The table covers 9 films that contain silicon. Its columns give the mean nearest-neighbour distance, work function and density of states near the Fermi level. Every value comes from a calculation with PBEsol in GPAW 26.7.0.

| crystal | crystal structure | film | mean nearest-neighbour distance (Å) | work function (eV) | DOS within 0.2 eV of the Fermi level (states/eV per atom) |
|---|---|---|---|---|---|
| Ba3Al2Si2(010) | Immm | 10.0 Å | 2.855 | 2.70 | 0.704 |
| NaAlSi(100) | P4/nmm | 16.4 Å | 2.711 | 3.43 | 0.092 |
| YSi2(11-20) | P6/mmm | 4.1 Å | 2.618 | 4.36 | 0.835 |
| WSiGe(001) | C2/m | 12.1 Å | 2.592 | 4.91 | 0.429 |
| NbSiAs(100) | P4/nmm | 6.9 Å | 2.558 | 4.53 | 0.588 |
| TiVSi4(110) | F222 | 8.1 Å | 2.460 | 4.20 | 0.650 |
| PtSi(100) | – | 11 Å, Si at the surface | 2.396 | 5.00 | 0.276 |
| NiSi2(0001) | CdI2 type | 15.9 Å | 2.365 | 5.41 | 0.434 |
| CoRuSiGe(110) | P4mm | 6.6 Å | 2.345 | 4.80 | 0.824 |

The mean nearest-neighbour distance is largest for Ba3Al2Si2(010) and smallest for CoRuSiGe(110). The values are 2.855 Å and 2.345 Å. In most pairs of crystals, the one with the larger mean nearest-neighbour distance has the smaller work function. Check WSiGe(001) and TiVSi4(110) for yourself. WSiGe(001) has the larger mean nearest-neighbour distance (2.592 Å, against 2.460 Å for TiVSi4(110)), yet its work function (4.91 eV) is larger than that of TiVSi4(110) (4.20 eV). Another counterexample is PtSi(100) compared with CoRuSiGe(110). PtSi(100) has the larger mean nearest-neighbour distance (2.396 Å vs. 2.345 Å). Its work function is larger (5.00 eV vs. 4.80 eV).